For 15 point defects in crystals that contain tungsten, the defect formation energy and maximum gap near the Fermi level were calculated with PBE+D3(BJ), using GPAW 26.7.0. The results are given in the following table.

```
crystal,crystal structure,defect,defect formation energy (eV),max. gap near the Fermi level (eV)
W3MoS8,Pmm2,"S vacancy (site 4 of 4), cell of 23 atoms",3.50,0.42
W4TeSe7,Cm,"Se vacancy (site 3 of 7), cell of 23 atoms",3.36,0.44
W2SeS3,P-6m2,"S vacancy (site 3 of 3), cell of 35 atoms",3.58,0.44
WSe2,P6_3/mmc,"Se interstitial, cell of 25 atoms",4.70,0.46
W2Mo2SeS7,Cm,"Se-on-W antisite (next to 6 S), cell of 24 atoms",6.02,0.46
WMoSe3S,P3m1,"S vacancy, cell of 23 atoms",3.82,0.46
WMoSe4,P-6m2,"Se vacancy (next to 3 W), cell of 23 atoms",3.23,0.54
W2Mo2Se5S3,P3m1,"W-on-Mo antisite (next to 3 S and 3 Se), cell of 36 atoms",0.25,0.55
WMoSe2S2,P-6m2,"Se-on-S antisite, cell of 24 atoms",0.46,0.64
WMoSeS3,Cm,"Mo vacancy, cell of 35 atoms",6.50,0.64
W2Mo2Se7S,P3m1,"W-on-Mo antisite (site 2 of 2), cell of 36 atoms",0.35,0.68
WMo3Se8,P-6m2,"Se vacancy (site 1 of 4), cell of 35 atoms",3.18,0.72
WS2,P6_3/mmc,"Li interstitial, cell of 25 atoms",-0.39,0.82
WSeS,P-6m2,"Se-on-S antisite, cell of 24 atoms",0.56,0.82
W2Se3S,P3m1,"S-on-Se antisite (site 3 of 3), cell of 24 atoms",-0.59,0.83
```

The defect formation energy was highest for the Mo vacancy in WMoSeS3, at 6.50 eV, and lowest for the S-on-Se antisite in W2Se3S, at -0.59 eV. On the whole, the maximum gap near the Fermi level decreased as the defect formation energy increased, so that crystals with a higher defect formation energy mostly had a smaller maximum gap near the Fermi level. This did not hold for the Mo vacancy in WMoSeS3 and the Se vacancy in W4TeSe7. The defect formation energy of the Mo vacancy in WMoSeS3, 6.50 eV, exceeded that of the Se vacancy in W4TeSe7, 3.36 eV, but the maximum gap near the Fermi level of the Mo vacancy in WMoSeS3 was larger, at 0.64 eV against 0.44 eV. The Se-on-W antisite in W2Mo2SeS7 and the S vacancy in W3MoS8 also departed from the tendency: the defect formation energy of the Se-on-W antisite in W2Mo2SeS7 was higher (6.02 eV compared with 3.50 eV), but its maximum gap near the Fermi level (0.46 eV) was larger than the maximum gap near the Fermi level of the S vacancy in W3MoS8 (0.42 eV). With values of defect formation energy of 3.23 eV and 3.18 eV, the Se vacancy in WMoSe4 and the Se vacancy in WMo3Se8 were almost alike in this respect, yet their maximum gap near the Fermi level was clearly different: 0.54 eV for the Se vacancy in WMoSe4 and 0.72 eV for the Se vacancy in WMo3Se8. The defect energies were calculated for neutral defects, with atoms exchanged against the pure elements.